The table below lists the transverse speed of sound and volume per atom of 8 crystals that contain selenium, calculated with PET-OMat-S in UPET.

| crystal | transverse speed of sound (km/s) | volume per atom (Å³) |
|---|---|---|
| MgZn3Se4 (Pm-3m) | 2.6 | 19.80 |
| Zr6TeSe5 (P-62m) | 3.2 | 20.67 |
| Ta3NbSe8 (C2/m) | 2.6 | 22.77 |
| ZnCdW2Se8 (P2) | 1.6 | 23.12 |
| Li2In2SeS3 (C2) | 2.1 | 24.20 |
| Hg7SeS6 (Imm2) | 1.5 | 27.51 |
| Lu2Se3 (Immm) | 2.0 | 27.69 |
| Cd6Te3Se2S (P31m) | 1.6 | 32.37 |

A larger volume per atom mostly goes with a lower transverse speed of sound in this table. Compare Lu2Se3 and ZnCdW2Se8: the volume per atom is 27.69 Å³ for Lu2Se3 and 23.12 Å³ for ZnCdW2Se8, so Lu2Se3 has the larger volume per atom. Its transverse speed of sound, however, is higher: 2.0 km/s against 1.6 km/s.